For 12 crystals that contain tellurium, the Young's modulus and longitudinal speed of sound were calculated with PET-MAD-S 1.6 using UPET, and the results are collected in the table below.

| crystal | Young's modulus (GPa) | longitudinal speed of sound (km/s) |
|---|---|---|
| Sc8Te3Se5 (Imm2) | 102.90 | 4.980 |
| NiTe2 (Pa-3) | 88.55 | 3.919 |
| GaCuTe2 (P4/mmm) | 73.00 | 3.726 |
| CaSnTe2 (P4/mmm) | 61.55 | 3.738 |
| AlGaCu2Te4 (Pc) | 60.66 | 3.857 |
| GaCuTe2 (R3m) | 59.34 | 3.718 |
| ZnCdTe2 (I-42d) | 46.63 | 3.408 |
| Cd2Cu4Si2Te3Se5 (Cm) | 46.42 | 3.675 |
| CdTe (P6_422) | 44.03 | 3.205 |
| Cd6TeS5 (C2) | 40.91 | 3.893 |
| Mg2Cd4Te5S (Cm) | 39.05 | 3.461 |
| Li3TlTe2Se (P4/mmm) | 38.34 | 3.283 |

There is a general tendency for the longitudinal speed of sound to rise with the Young's modulus: a higher Young's modulus mostly goes with a higher longitudinal speed of sound. GaCuTe2 (R3m) and Cd6TeS5 go against this tendency. The Young's modulus is higher for GaCuTe2 (R3m) (59.34 GPa) than for Cd6TeS5 (40.91 GPa), whereas the longitudinal speed of sound of GaCuTe2 (R3m), 3.718 km/s, is lower than that of Cd6TeS5, 3.893 km/s. At the top of the range for Young's modulus is Sc8Te3Se5, with 102.90 GPa. At the bottom is Li3TlTe2Se, with 38.34 GPa.